The table lists the minimum direct gap and volume per atom of 10 crystals of space group Cmc2_1, calculated with r2SCAN in the unnamed code. The mean atomic mass is not a calculated result but follows directly from the formula.

```
crystal    mean atomic mass (u)  minimum direct gap (eV)  volume per atom (Å³)
Cu2GeSe2S                 64.95                      0.3                20.397
Li2GeO3                   22.42                      4.6                10.556
ZnPbF4                    58.10                      5.4                13.890
InB2N3                    29.74                      1.4                 8.331
SrZnF4                    38.17                      5.4                13.666
HC2N3                     11.18                      5.4                 5.756
Cu2SiS3                   41.89                      1.8                17.447
La2Ti2O7                  44.14                      3.4                12.685
Ti2N2O                    27.95                      2.5                16.357
MgCd2S3                   57.55                      2.3                24.450
```

Where the volume per atom is larger, the mean atomic mass is usually higher too, although the relation is not strict. Compare Ti2N2O and La2Ti2O7: the volume per atom is larger for Ti2N2O (16.357 Å³ as opposed to 12.685 Å³), yet the mean atomic mass of Ti2N2O is lower, at 27.95 u against 44.14 u.